Longitudinal speed of sound, Young's modulus, Debye temperature and elastic constant C44 across crystals of four elements

For 10 crystals of four elements, I give the longitudinal speed of sound, Young's modulus, Debye temperature and elastic constant C44 below. These are calculated values, obtained with PBEsol as implemented in VASP.

```json
[
  {"crystal": "ScAlGaN3 (I4mm)", "longitudinal speed of sound (km/s)": 9.1, "Young's modulus (GPa)": 379, "elastic Debye temperature (K)": 843, "C44 (GPa)": 194.9},
  {"crystal": "Ba2HfTiO6 (P4mm)", "longitudinal speed of sound (km/s)": 6.3, "Young's modulus (GPa)": 249, "elastic Debye temperature (K)": 513, "C44 (GPa)": 99.6},
  {"crystal": "Al3CoNiRu (P3m1)", "longitudinal speed of sound (km/s)": 6.9, "Young's modulus (GPa)": 254, "elastic Debye temperature (K)": 549, "C44 (GPa)": 86.7},
  {"crystal": "Y2ScGaN4 (R-3m)", "longitudinal speed of sound (km/s)": 7.2, "Young's modulus (GPa)": 224, "elastic Debye temperature (K)": 551, "C44 (GPa)": 85.1},
  {"crystal": "SrCaSn2O6 (Fm-3m)", "longitudinal speed of sound (km/s)": 7.0, "Young's modulus (GPa)": 228, "elastic Debye temperature (K)": 553, "C44 (GPa)": 76.7},
  {"crystal": "CaMg2SbN (P4/mmm)", "longitudinal speed of sound (km/s)": 6.1, "Young's modulus (GPa)": 138, "elastic Debye temperature (K)": 470, "C44 (GPa)": 56.1},
  {"crystal": "Ga3In2As4P (I-4m2)", "longitudinal speed of sound (km/s)": 4.7, "Young's modulus (GPa)": 92, "elastic Debye temperature (K)": 300, "C44 (GPa)": 46.2},
  {"crystal": "Cd4TeSeS2 (P3m1)", "longitudinal speed of sound (km/s)": 3.6, "Young's modulus (GPa)": 40, "elastic Debye temperature (K)": 182, "C44 (GPa)": 12.3},
  {"crystal": "CsRbMgSe2 (P-4m2)", "longitudinal speed of sound (km/s)": 3.1, "Young's modulus (GPa)": 26, "elastic Debye temperature (K)": 162, "C44 (GPa)": 9.9},
  {"crystal": "Rb2K2Br2O (I4/mmm)", "longitudinal speed of sound (km/s)": 3.0, "Young's modulus (GPa)": 21, "elastic Debye temperature (K)": 170, "C44 (GPa)": 4.6}
]
```

I see a tendency for a higher Debye temperature to go with a higher longitudinal speed of sound. It is not without exceptions. SrCaSn2O6 and Y2ScGaN4 do not fit the tendency. With 553 K against 551 K, SrCaSn2O6 has the higher Debye temperature, while its longitudinal speed of sound of 7.0 km/s is lower than the 7.2 km/s of Y2ScGaN4.